Calculations with PBEsol in SIESTA were carried out for 6 films with (101) faces. The table gives the resulting band gap, surface energy, electron affinity and ionisation energy.

```json
[
  {"crystal": "HfO2(101)", "crystal structure": "P4_2/nmc", "film": "11.7 Å", "band gap (eV)": 4.08, "surface energy (J/m²)": 1.3, "electron affinity (eV)": 2.671, "ionisation energy (eV)": 6.8},
  {"crystal": "HfGeO4(101)", "crystal structure": "I4_1/a", "film": "8.8 Å", "band gap (eV)": 3.35, "surface energy (J/m²)": 1.9, "electron affinity (eV)": 2.727, "ionisation energy (eV)": 6.1},
  {"crystal": "BaZn2As2(101)", "crystal structure": "I4/mmm", "film": "7.8 Å", "band gap (eV)": 0.71, "surface energy (J/m²)": 0.8, "electron affinity (eV)": 3.668, "ionisation energy (eV)": 4.4},
  {"crystal": "Ba3Sc2O6(101)", "crystal structure": "I4/mmm", "film": "12.1 Å", "band gap (eV)": 2.49, "surface energy (J/m²)": 0.8, "electron affinity (eV)": 1.398, "ionisation energy (eV)": 3.9},
  {"crystal": "BaSrH4(101)", "crystal structure": "P4/mmm", "film": "7.1 Å", "band gap (eV)": 1.97, "surface energy (J/m²)": 0.3, "electron affinity (eV)": 1.835, "ionisation energy (eV)": 3.8},
  {"crystal": "Li4WO4(101)", "crystal structure": "I4/m", "film": "5.8 Å", "band gap (eV)": 1.27, "surface energy (J/m²)": 0.7, "electron affinity (eV)": 2.113, "ionisation energy (eV)": 3.4}
]
```

Of the crystals in the table, HfO2(101) has the largest band gap (4.08 eV) and BaZn2As2(101) the smallest (0.71 eV). Crystals with a larger band gap tend to have a higher ionisation energy as well. BaSrH4(101) and BaZn2As2(101) run against this tendency. BaSrH4(101) has the larger band gap of the two (1.97 eV against 0.71 eV), yet its ionisation energy is lower (3.8 eV against 4.4 eV).